Table of band gap, density of states near the Fermi level and density for crystals of space group P6_3mc that contain nitrogen

The table below contains 7 crystals of space group P6_3mc that contain nitrogen, together with their band gap, density of states near the Fermi level and density as calculated in VASP with PBEsol.

| crystal | band gap (eV) | DOS within 0.2 eV of the Fermi level (states/eV per atom) | density (g/cm³) |
|---|---|---|---|
| VRuCN | 0.000 | 0.64 | 7.97 |
| AgSnN | 0.000 | 0.05 | 8.37 |
| RuWCN | 0.000 | 0.64 | 12.58 |
| TaNbCN | 0.000 | 0.30 | 11.35 |
| CrRuCN | 0.000 | 0.67 | 8.34 |
| RuMoCN | 0.000 | 0.76 | 9.20 |
| TiRuCN | 0.000 | 0.45 | 7.22 |

Within this table, the density of states near the Fermi level and the density appear to be unrelated. Of all crystals listed, RuWCN has the highest density (12.58 g/cm³), while TiRuCN has the lowest (7.22 g/cm³).